## Calculated effective hole mass, effective electron mass and band gap of crystals of three elements

Using SIESTA at the LDA level, the effective hole mass, effective electron mass and band gap were computed for 13 crystals of three elements, and the table below reports them. Before these calculations, the crystal structures had been relaxed with a different method, r2SCAN+D3(BJ).

| crystal | structure | hole mass (mₑ) | electron mass (mₑ) | band gap (eV) |
|---|---|---|---|---|
| In2SeS | R3m | 0.15 | 0.1 | 0.413 |
| Bi4Te3S3 | R3m | 0.33 | 0.2 | 0.358 |
| CdSe4S | Pmn2_1 | 0.42 | 0.3 | 0.561 |
| ZnSn3O4 | I4mm | 1.02 | 0.3 | 1.208 |
| Sb4Se3S3 | Pmn2_1 | 0.88 | 0.4 | 0.884 |
| PtSn2S6 | C2/m | 0.62 | 0.4 | 1.129 |
| ZrHf3Se8 | P-1 | 0.28 | 0.4 | 0.359 |
| Hf3Se5S | P31m | 0.31 | 0.5 | 0.529 |
| W4Se7S | R3m | 0.83 | 0.5 | 1.000 |
| MoTeSe | R3m | 1.10 | 0.6 | 0.680 |
| Al4Se3S | P3m1 | 0.47 | 0.6 | 1.156 |
| Pt2Sn3S10 | C2/m | 1.16 | 0.7 | 1.222 |
| Mo2TeSe3 | Imm2 | 1.13 | 0.7 | 0.741 |

Looking at the band gap column, Pt2Sn3S10 stands at the top with 1.222 eV, whereas Bi4Te3S3, at 0.358 eV, has the smallest band gap of the table. For most pairs of crystals in the table, the one whose effective hole mass is larger also has the larger band gap. The comparison between MoTeSe and Al4Se3S departs from this pattern, since MoTeSe has the larger effective hole mass, 1.10 mₑ against 0.47 mₑ, while its band gap is smaller, 0.680 eV against 1.156 eV. For the 3 entries that contain tin, the band gap averages 1.186 eV, compared with 0.668 eV for all other entries.